Below are 9 crystals that contain aluminium. For each one the table gives the longitudinal speed of sound, elastic constant C33 and Young's modulus, as calculated with PBEsol in the unnamed code.

| crystal | structure | longitudinal speed of sound (km/s) | C33 (GPa) | Young's modulus (GPa) |
|---|---|---|---|---|
| AlRu3Mo2 | P4/mmm | 6.41 | 332 | 302.78 |
| Al3Ni2Ru | P4/mmm | 6.88 | 324 | 255.45 |
| ScAlGaInO6 | R3 | 7.58 | 303 | 233.97 |
| Ti3Al2Mo | P-3m1 | 6.79 | 275 | 181.33 |
| AlWC2 | P3m1 | 5.95 | 275 | 173.45 |
| NbAl5 | R-3c | 7.62 | 272 | 207.31 |
| Al3As2P | P3m1 | 6.34 | 149 | 105.60 |
| Y3AlN4 | P3m1 | 5.95 | 111 | 87.97 |
| Al3GaIn2Sb6 | P3m1 | 4.05 | 101 | 63.85 |

The highest elastic constant C33 in the table belongs to AlRu3Mo2 (332 GPa). The lowest elastic constant C33 belongs to Al3GaIn2Sb6 (101 GPa). In most cases, the crystals with a higher Young's modulus also show a higher elastic constant C33. Counterexample: NbAl5, Young's modulus 207.31 GPa, elastic constant C33 272 GPa, against AlWC2, Young's modulus 173.45 GPa, elastic constant C33 275 GPa. The Young's modulus is higher for NbAl5, the elastic constant C33 lower.